The density of states near the Fermi level, substitution energy and distance to the site's neighbours of point defects in crystals that contain tellurium

My calculations with PBEsol in the unnamed code gave the density of states near the Fermi level, substitution energy and distance to the site's neighbours of the 7 point defects in crystals that contain tellurium shown in the table.

```
crystal     crystal structure                             defect  DOS within 0.4 eV of the Fermi level (states/eV per atom)  substitution energy (eV)  mean distance to neighbours (Å)
Re3MoTe4S4                R3m         Bi-doped, cell of 48 atoms                                                       0.30                      3.54                             2.74
Bi2TeO2                I4/mmm         Sb-doped, cell of 25 atoms                                                       0.17                      1.37                             3.72
Ag3BiTe4                 C2/m         Sb-doped, cell of 24 atoms                                                       0.43                      0.46                             2.96
Ga3Te4               I4_1/amd         Ge-doped, cell of 28 atoms                                                       0.30                      0.32                             2.89
CoTe2                    Pnnm         Ni-doped, cell of 24 atoms                                                       0.72                      0.05                             2.58
PtTeS                      Cm          P-doped, cell of 36 atoms                                                       0.28                      0.02                             2.39
TiPtTe2Se2                  –  Cl-doped, sheet, cell of 24 atoms                                                       0.52                     -0.94                             2.57
```

At the top of the range for substitution energy is Bi-doped Re3MoTe4S4 with 3.54 eV, and at the bottom is Cl-doped TiPtTe2Se2 with -0.94 eV. In general I found that a larger distance to the site's neighbours goes together with a higher substitution energy, but not in every case. An example that breaks the pattern is Sb-doped Ag3BiTe4 compared with Bi-doped Re3MoTe4S4. Its distance to the site's neighbours (2.96 Å) is larger than that of Bi-doped Re3MoTe4S4 (2.74 Å), and still its substitution energy (0.46 eV) is lower than the 3.54 eV of Bi-doped Re3MoTe4S4. Here the defects carry no charge, and their energies assume that atoms are exchanged with the pure elements.